Below, the volume per atom, maximum zone-centre phonon frequency without LO shift, minimum optical phonon frequency and minimum direct gap are listed for 9 crystals that contain lead. These values were obtained from calculations with PBEsol in VASP.

```
crystal                    volume per atom (Å³)  max. phonon at Γ, no LO shift (cm⁻¹)  min. optical phonon at Γ (cm⁻¹)  minimum direct gap (eV)
SrZrTiPbO6 (F-43m)                        13.00                                   832                           -140.3                      2.5
Pb3Te2Se (I4/mmm)                         31.80                                   112                            -29.3                      0.3
PbZrO3 (cubic perovskite)                 14.22                                   556                           -133.1                      2.4
GePbO2 (Cmc2_1)                           15.93                                   594                            -75.0                      1.7
ZrPb2O6 (P-3m1)                           12.07                                   509                             78.6                      0.6
Ca2ZrPbO6 (Fm-3m)                         14.22                                   831                           -239.3                      2.9
MgPb2Se3 (P-3m1)                          25.72                                   226                             50.9                      0.4
BaPb2S3 (P-3m1)                           27.82                                   239                             41.7                      1.1
CaTi2PbO6 (I-42m)                         11.59                                   796                            -95.9                      1.8
```

A tendency can be seen for the maximum zone-centre phonon frequency without LO shift to be higher where the minimum direct gap is larger. This does not hold for PbZrO3 and GePbO2. The minimum direct gap of PbZrO3 is larger (2.4 eV against 1.7 eV), but its maximum zone-centre phonon frequency without LO shift is lower, at 556 cm⁻¹ against 594 cm⁻¹. The minimum direct gap ranges from 0.3 eV for Pb3Te2Se to 2.9 eV for Ca2ZrPbO6. In the table of phonon frequencies, a negative value should be read as an imaginary frequency. Where one appears, the structure is not stable in the form that was computed.